## Computed Fermi velocity and density of states near the Fermi level for crystals that contain lanthanum

I calculated the Fermi velocity and density of states near the Fermi level of 14 crystals that contain lanthanum with SCAN, running VASP, and set out the values in the table below. The atomic positions and cell shapes are those obtained by an earlier relaxation with r2SCAN. The column of mean atomic masses stands apart from the others: its values follow from the composition alone.

```
crystal     structure  mean atomic mass (u)  mean Fermi velocity (×10⁵ m/s)  DOS within 0.2 eV of the Fermi level (states/eV per atom)
LaC2           I4/mmm                  54.3                             7.6                                                      0.322
LaSi2          I4/mmm                  65.0                             7.7                                                      0.374
LaGe2          I4/mmm                  94.7                             7.2                                                      0.418
LaGa2          P6/mmm                  92.8                             5.3                                                      0.474
LaAl2          P6/mmm                  64.3                             5.1                                                      0.515
LaCu2          P6/mmm                  88.7                             5.7                                                      0.587
LaNi2Si          R-3m                  71.1                             4.7                                                      0.593
LaAu             Cmcm                 167.9                             4.9                                                      0.648
LaCd2          P6/mmm                 121.2                             5.2                                                      0.719
LaPt             Cmcm                 167.0                             5.6                                                      0.721
LaPd             Cmcm                 122.7                             5.3                                                      0.725
LaAg2          P6/mmm                 118.2                             4.7                                                      0.751
LaZn2          P6/mmm                  89.9                             3.4                                                      0.995
LaPtSn   half-Heusler                 150.9                             1.7                                                      1.872
```

Of the crystals in the table, LaSi2 has the highest Fermi velocity, 7.7 ×10⁵ m/s, and LaPtSn the lowest, 1.7 ×10⁵ m/s. There is a tendency, though not a strict one, for the density of states near the Fermi level to decrease as the Fermi velocity increases. Consider LaPt and LaAl2. The Fermi velocity is 5.6 ×10⁵ m/s for LaPt and 5.1 ×10⁵ m/s for LaAl2, so LaPt has the higher Fermi velocity. Its density of states near the Fermi level, however, is higher: 0.721 states/eV per atom, as against 0.515 states/eV per atom. The series LaC2 7.6 ×10⁵ m/s, LaSi2 7.7 ×10⁵ m/s, LaGe2 7.2 ×10⁵ m/s, in which only one element changes down a group, shows no consistent rise or fall in the Fermi velocity.